## Crystals of three elements and their elastic constant C11, Debye temperature and elastic constant C33

MACE calculations with MACE-MPA-0 supplied the elastic constant C11, Debye temperature and elastic constant C33 of the 12 crystals of three elements tabulated below.

| crystal | structure | C11 (GPa) | elastic Debye temperature (K) | C33 (GPa) |
|---|---|---|---|---|
| GaAu5P | P4/mmm | 106.67 | 91 | 110.7 |
| Cu3AuO2 | R-3m | 97.02 | 105 | 107.1 |
| ThInIr | P-62m | 165.39 | 204 | 163.2 |
| In7As6P | R3m | 90.27 | 220 | 97.0 |
| NbCo2Ir | P4/mmm | 434.70 | 443 | 347.9 |
| NbWC | P4/nmm | 487.28 | 465 | 464.4 |
| Y2InN3 | P-3m1 | 284.88 | 499 | 300.6 |
| Ti5Al6Rh | P4/mmm | 230.67 | 530 | 168.4 |
| TiRuO4 | I4_1md | 389.84 | 563 | 322.7 |
| Zr2V3N5 | R-3m | 355.20 | 611 | 411.1 |
| GeSiC2 | P3m1 | 370.17 | 766 | 451.7 |
| YSc2N3 | P-3m1 | 379.64 | 774 | 392.3 |

Of the crystals listed, YSc2N3 has the highest Debye temperature, 774 K, and GaAu5P the lowest, 91 K. A higher elastic constant C33 goes, on the whole, with a higher Debye temperature. NbCo2Ir runs against this tendency: its elastic constant C33 of 347.9 GPa is higher than that of Ti5Al6Rh (168.4 GPa), yet its Debye temperature, 443 K, is lower than the 530 K of Ti5Al6Rh. Also at odds with the tendency is NbWC relative to TiRuO4. Its elastic constant C33 (464.4 GPa) is higher than that of TiRuO4 (322.7 GPa), and still its Debye temperature (465 K) is lower than the value for TiRuO4 (563 K). Among the 3 crystals that contain nitrogen, the Debye temperature averages 628 K. The remaining crystals average 376 K.